# Table of density of states near the Fermi level and defect formation energy for point defects in crystals that contain tellurium

The following data cover 8 point defects in crystals that contain tellurium. For each, the table gives the density of states near the Fermi level and defect formation energy, calculated with PBE+D3(BJ) in GPAW.

```
crystal     crystal structure                                                                          defect  DOS within 0.4 eV of the Fermi level (states/eV per atom)  defect formation energy (eV)
Pt2Te3                   R-3m                     Te-on-Pt antisite (next to 3 Pt and 3 Te), cell of 30 atoms                                                      0.404                         1.800
TiTeS                    P3m1                                             Te-on-Ti antisite, cell of 27 atoms                                                      0.447                         4.302
HfSiTe                 P4/nmm                                             Te-on-Si antisite, cell of 24 atoms                                                      0.250                         1.057
ReMo3Te4S4                 Pm                                                S interstitial, cell of 25 atoms                                                      0.222                         2.090
PtTe2               CdI2 type                                               Pt interstitial, cell of 28 atoms                                                      0.433                         2.394
ZrTiTe2Se2               P2/m           Zr vacancy, −0.8% biaxial strain in the (001) plane, cell of 23 atoms                                                      0.373                         4.754
Sn2TeSeS2                P3m1  Sn-on-Te antisite, −0.75% biaxial strain in the (0001) plane, cell of 24 atoms                                                      0.329                        -0.127
NbWTeS3                  P3m1                                                     W vacancy, cell of 23 atoms                                                      0.806                         6.059
```

The defect formation energy and the density of states near the Fermi level tend to go together here. Where the defect formation energy is higher, the density of states near the Fermi level is mostly higher as well. Compare the S interstitial in ReMo3Te4S4 with the Sn-on-Te antisite in Sn2TeSeS2: the defect formation energy of the S interstitial in ReMo3Te4S4 is higher (2.090 eV against -0.127 eV), while its density of states near the Fermi level is lower (0.222 states/eV per atom against 0.329 states/eV per atom). This runs against the tendency. Defect energies in this table are for neutral defects, with atoms exchanged with the pure elements.